# Outward shift of the neighbours, defect formation energy and maximum shift of a host atom of point defects in crystals that contain aluminium

The table below lists the outward shift of the neighbours, defect formation energy and maximum shift of a host atom of 8 point defects in crystals that contain aluminium, all calculated with PBEsol in VASP.

<table>
<tr><th>crystal</th><th>crystal structure</th><th>defect</th><th>mean outward shift of neighbours (Å)</th><th>defect formation energy (eV)</th><th>max. shift of a host atom (Å)</th></tr>
<tr><td>Al4Sb3As</td><td>I-42m</td><td>Sb vacancy (site 2 of 2), cell of 31 atoms</td><td>-0.406</td><td>3.36</td><td>0.550</td></tr>
<tr><td>Al2GaSb3</td><td>P3m1</td><td>Sb vacancy (next to 4 Al), cell of 23 atoms</td><td>-0.340</td><td>3.23</td><td>0.726</td></tr>
<tr><td>GaAlP2</td><td>P3m1</td><td>Al vacancy (site 1 of 3), cell of 35 atoms</td><td>-0.220</td><td>4.83</td><td>0.221</td></tr>
<tr><td>Zn2Al3GaO8</td><td>Cm</td><td>Al-on-Zn antisite (site 2 of 2), cell of 28 atoms</td><td>-0.150</td><td>-1.90</td><td>0.166</td></tr>
<tr><td>Li3AlGa2O6</td><td>C2/m</td><td>Al-on-Ga antisite, cell of 36 atoms</td><td>-0.059</td><td>-2.98</td><td>0.062</td></tr>
<tr><td>Al3Ga2In3N8</td><td>P3m1</td><td>Al-on-Ga antisite (site 2 of 2), cell of 48 atoms</td><td>-0.046</td><td>-1.70</td><td>0.054</td></tr>
<tr><td>Al3Ni2Cu</td><td>Cmmm</td><td>Ni-on-Cu antisite, cell of 24 atoms</td><td>-0.014</td><td>-0.89</td><td>0.040</td></tr>
<tr><td>InAlN2</td><td>P3m1</td><td>In vacancy (site 1 of 3), cell of 35 atoms</td><td>0.063</td><td>5.93</td><td>0.170</td></tr>
</table>

Of all the crystals in the table, the Sb vacancy in Al2GaSb3 has the largest maximum shift of a host atom, 0.726 Å, and the Ni-on-Cu antisite in Al3Ni2Cu the smallest, 0.040 Å. A larger maximum shift of a host atom mostly goes together with a smaller outward shift of the neighbours in this table, although some crystals depart from this. Exceptions exist, and the In vacancy in InAlN2 and the Al-on-Ga antisite in Li3AlGa2O6 provide one. Although the In vacancy in InAlN2 has the larger maximum shift of a host atom of the two, 0.170 Å against 0.062 Å, its outward shift of the neighbours of 0.063 Å is larger than that of the Al-on-Ga antisite in Li3AlGa2O6, -0.059 Å. All defects considered here are neutral. Their energies refer to exchange of atoms with the pure elements.